Films that contain nitrogen compared by band gap and mean nearest-neighbour distance

The table lists the band gap and mean nearest-neighbour distance of 10 films that contain nitrogen, all calculated with PBEsol in GPAW.

```
crystal         crystal structure    film  band gap (eV)  mean nearest-neighbour distance (Å)
RbC2N3(100)                  Pbcm   8.6 Å          4.517                                1.486
InAlN2(010)                Pmc2_1   5.8 Å          1.242                                1.918
CsLaCdN2(100)              Cmc2_1   5.6 Å          0.000                                2.373
ZnSiN2(11-20)                R-3m   4.2 Å          0.000                                1.926
Hf2TiN3(10-10)              P-3m1   8.1 Å          0.000                                2.077
ZrN(001)                rock salt  13.7 Å          0.000                                2.220
Al2PN(11-20)                  R3m   6.9 Å          1.320                                1.976
HfTaCrN3(010)                Imm2   6.5 Å          0.000                                2.092
HfN(001)                rock salt  13.5 Å          0.000                                2.205
Na3N(11-20)                P6/mmm   4.4 Å          0.000                                2.364
```

On the whole, the crystals with a larger mean nearest-neighbour distance are the ones with a smaller band gap. The trend fails for Al2PN(11-20) and InAlN2(010). Al2PN(11-20) leads in mean nearest-neighbour distance, 1.976 Å to 1.918 Å, and yet its band gap of 1.320 eV is larger than the 1.242 eV of InAlN2(010). CsLaCdN2(100) has the largest mean nearest-neighbour distance in the table, 2.373 Å, while RbC2N3(100) has the smallest, 1.486 Å.